# Crystals that contain indium: density, volume per atom and formation energy

Below are the density, volume per atom and formation energy of 14 crystals that contain indium. All values come from PBE calculations run in VASP.

```
crystal,structure,density (g/cm³),volume per atom (Å³),formation energy (eV/atom)
Mg10Al3In,Cm,2.37,21.95,-0.0114
In2S,Pn-3m,3.05,47.42,0.3235
Al2GaInP3N,Pm,3.69,19.44,-0.4054
NaIn,R-3m,4.07,28.10,-0.0615
GaInS2,I222,4.28,24.09,-0.4466
Sc2AlInO6,R3,4.79,11.35,-2.8568
MgSc3HfIn3O12,C2,4.90,14.80,-2.5486
ScZn2Al2InO8,Pm,4.92,11.39,-2.3757
AlGa2InSb4,R3m,5.03,31.68,-0.1327
InCu3O2,R-3m,5.61,16.65,-0.4610
YGa2InO6,Cm,5.71,12.78,-2.1156
AlIn2N3,P6_3mc,5.82,14.20,-0.2978
InPd5P,P4/mmm,10.12,15.90,-0.5563
In2PdPt,C2/m,11.74,18.78,-0.3220
```

The largest volume per atom in the table belongs to In2S, at 47.42 Å³, and the smallest to Sc2AlInO6, at 11.35 Å³. In general, the volume per atom is larger where the formation energy is higher, with some exceptions. For AlIn2N3 and GaInS2, things go the other way: AlIn2N3 leads in formation energy with -0.2978 eV/atom against -0.4466 eV/atom, but its volume per atom is smaller, at 14.20 Å³ compared with 24.09 Å³. Taking the 5 crystals that contain oxygen separately, their mean volume per atom is 13.39 Å³, and that of the others 24.62 Å³.